For 7 crystals that contain silver, the table gives the elastic constant C12 and Debye temperature, all calculated in the unnamed code at the PBEsol level. Keep in mind that these results say nothing about whether each crystal can be made. Some are known only from calculations.

| crystal | structure | C12 (GPa) | elastic Debye temperature (K) |
|---|---|---|---|
| InCd2AgSe4 | I-42m | 48 | 178.9 |
| Al3Ag | I4/mmm | 66 | 306.9 |
| Ag3Pt | I4/mmm | 130 | 240.0 |
| La2Ag17 | R-3m | 83 | 214.2 |
| MgAg2SnSe4 | I-42m | 48 | 175.4 |
| Y4CdAgHg2 | R-3m | 54 | 217.4 |
| TiGa2Ag | P4/mmm | 88 | 355.8 |

TiGa2Ag comes out on top for Debye temperature with 355.8 K, while MgAg2SnSe4 sits at the bottom with 175.4 K. In most cases, the crystals with a higher Debye temperature also show a higher elastic constant C12. Compare Al3Ag with Ag3Pt. Although the Debye temperature of Al3Ag is higher (306.9 K against 240.0 K), its elastic constant C12 is lower, at 66 GPa against 130 GPa.